## Formation energy, density, density of states near the Fermi level and mean nearest-neighbour distance of crystals that contain iridium

Listed below are 10 crystals that contain iridium with their formation energy, density, density of states near the Fermi level and mean nearest-neighbour distance, as calculated with r2SCAN in the unnamed plane-wave code.

| crystal | structure | formation energy (eV/atom) | density (g/cm³) | DOS within 0.2 eV of the Fermi level (states/eV per atom) | mean nearest-neighbour distance (Å) |
|---|---|---|---|---|---|
| FeNi2Ir3 | P3m1 | 0.1888 | 16.575 | 1.4 | 2.5013 |
| Pd2Ir2SiGe | P-6m2 | -0.1475 | 13.697 | 0.5 | 2.5239 |
| BaNiIr2 | R3m | -0.1828 | 10.683 | 0.9 | 2.6154 |
| PtIrRu3Si5 | P4mm | -0.4511 | 10.652 | 0.3 | 2.5391 |
| Al4CoIr2 | R-3m | -0.7880 | 9.168 | 0.5 | 2.5026 |
| TiIrSi2 | Pmmm | -0.5263 | 9.040 | 0.5 | 2.6096 |
| Al2Ir | P4/mmm | -0.7416 | 8.051 | 0.3 | 2.5484 |
| Ti7Ir | Pm-3 | -0.1926 | 6.703 | 1.9 | 2.5778 |
| Al5Ir | Pmmm | -0.3374 | 6.077 | 0.4 | 2.6611 |
| Al7Ir | Cmmm | -0.2553 | 5.267 | 0.3 | 2.7379 |

The table showed a tendency for crystals of larger mean nearest-neighbour distance to have a lower density. An exception was BaNiIr2: its mean nearest-neighbour distance of 2.6154 Å was larger than the 2.5484 Å of Al2Ir, yet its density, 10.683 g/cm³, was higher than that of Al2Ir, 8.051 g/cm³.